Calculated elastic constant C13 and volume per atom of crystals that contain aluminium

The entries in the table are the elastic constant C13 and volume per atom of 13 crystals that contain aluminium, computed with PET-OMAD-S+D3(BJ) in UPET.

| crystal | C13 (GPa) | volume per atom (Å³) |
|---|---|---|
| AlB3P4 (P-4m2) | 91.9 | 13.128 |
| Sc2Al3GaN6 (P3m1) | 85.2 | 9.226 |
| YScAl2N4 (R-3m) | 84.1 | 10.225 |
| Al5As2P3 (I-4m2) | 63.9 | 20.838 |
| AlGa2As2P (I-4m2) | 58.8 | 21.246 |
| Al5InP6 (P3m1) | 48.7 | 20.692 |
| Al2GaSb2As (I-4m2) | 46.1 | 25.883 |
| AlGaInP3 (P3m1) | 45.8 | 21.341 |
| Al5As2P3 (R3m) | 45.4 | 20.844 |
| Al2AsP (P3m1) | 44.1 | 21.065 |
| GaAlSb2 (P-4m2) | 42.7 | 27.852 |
| AlIn2As3 (P3m1) | 37.6 | 25.590 |
| Al2SeS (P-6m2) | 13.3 | 21.839 |

Of the crystals listed, AlB3P4 has the highest elastic constant C13, 91.9 GPa, and Al2SeS the lowest, 13.3 GPa. There is a general tendency in the table for the elastic constant C13 to be lower when the volume per atom is larger. Al2GaSb2As and Al2AsP show that the rule can fail. The volume per atom is larger for Al2GaSb2As (25.883 Å³) than for Al2AsP (21.065 Å³), whereas the elastic constant C13 is higher for Al2GaSb2As (46.1 GPa) than for Al2AsP (44.1 GPa). Calculations of this kind cannot tell us whether all of these crystals can actually be made, and some of them exist only on paper.